Here are calculated mean nearest-neighbour distance, ionisation energy and surface energy for 14 films with (100) faces. The calculations were done with PBE in Quantum ESPRESSO.

| crystal | crystal structure | film | mean nearest-neighbour distance (Å) | ionisation energy (eV) | surface energy (J/m²) |
|---|---|---|---|---|---|
| GeO2(100) | rutile | 20.1 Å | 1.8855 | 8.19 | 0.80 |
| BaSrHf2O6(100) | I-42m | 5.9 Å | 2.1164 | 4.89 | 0.96 |
| HfSnO4(100) | P-42_1m | 4.8 Å | 1.9904 | 7.77 | 1.14 |
| AlIn2N3(100) | Cmc2_1 | 10.3 Å | 1.9799 | 5.16 | 1.42 |
| Sr2RuMoO6(100) | I4/m | 11.2 Å | 2.0364 | 4.02 | 1.14 |
| ScGaO3(100) | C2/m | 6.3 Å | 1.8995 | 6.62 | 0.47 |
| Cd4HgTe5(100) | Imm2 | 7.0 Å | 2.8236 | 5.21 | 0.20 |
| BaBrCl(100) | P4/nmm | 7.4 Å | 3.0956 | 7.09 | 0.19 |
| BaSeO4(100) | Pnma | 4.6 Å | 1.8483 | 6.97 | 0.31 |
| AlGa2As2P(100) | Imm2 | 4.0 Å | 2.3611 | 5.46 | 0.53 |
| NbSi2BiO8(100) | I-4m2 | 10.3 Å | 1.7346 | 6.59 | 0.36 |
| HfGeO4(100) | I-4m2 | 7.7 Å | 1.8764 | 6.66 | 0.82 |
| TiO2(100) | I4_1/amd | 3.8 Å | 1.8453 | 7.40 | 0.44 |
| NaBiSeS(100) | Pmn2_1 | 4.2 Å | 2.7380 | 4.40 | 0.20 |

The highest surface energy in the table belongs to AlIn2N3(100) (1.42 J/m²), the lowest to BaBrCl(100) (0.19 J/m²). I looked for a link between surface energy and mean nearest-neighbour distance here and did not find a clear one. Averaged over the 3 crystals that contain hafnium, the surface energy is 0.97 J/m², against 0.55 J/m² for the rest.